For 6 sheets that contain sulfur, the density of states near the Fermi level, band gap and layer spacing shown below come from calculations with LDA, run in GPAW.

| crystal | form | DOS within 0.2 eV of the Fermi level (states/eV per atom) | band gap (eV) | layer spacing (Å) |
|---|---|---|---|---|
| HfTeS | parallel, Te over Hf | 0.250 | 0.0 | 6.3397 |
| Nb2CS2 | 2 layers | 0.261 | 0.0 | 8.4246 |
| NbS2 | turned 180°, S over S | 0.840 | 0.0 | 6.3427 |
| VS2 | 4 layers | 0.640 | 0.0 | 5.5445 |
| TaS2 | 4 layers | 0.473 | 0.0 | 5.7215 |
| TaTeS | 2 layers | 0.747 | 0.0 | 6.3840 |

Whatever connection there may be between density of states near the Fermi level and layer spacing, it does not show up in these numbers.